**Calculated Young's modulus and effective electron mass for crystals of space group P-42m**

In the following table, 6 crystals of space group P-42m are compared by their Young's modulus and effective electron mass. These values come from calculations with r2SCAN in VASP 6.6.1.

| crystal | Young's modulus (GPa) | electron mass (mₑ) |
|---|---|---|
| Al4SbAsP2 | 111.0 | 0.2 |
| Al4SbAs2P | 107.1 | 0.2 |
| Si5GeSn2 | 126.5 | 0.1 |
| Cd4TeSe2S | 40.7 | 0.1 |
| Al4Bi2SbAs | 79.4 | 0.1 |
| Ga4SbAs2P | 112.5 | 0.1 |

Among these crystals, the Young's modulus is highest for Si5GeSn2 (126.5 GPa) and lowest for Cd4TeSe2S (40.7 GPa). Comparing the Young's modulus with the effective electron mass does not show a clear pattern in this table. Al4SbAsP2 and Ga4SbAs2P are almost equal in Young's modulus, at 111.0 GPa and 112.5 GPa, yet they differ clearly in effective electron mass, which is 0.2 mₑ for Al4SbAsP2 and 0.1 mₑ for Ga4SbAs2P. A mean Young's modulus of 110.2 GPa is found for the 3 crystals that contain phosphorus, while the other crystals have a mean of 82.2 GPa.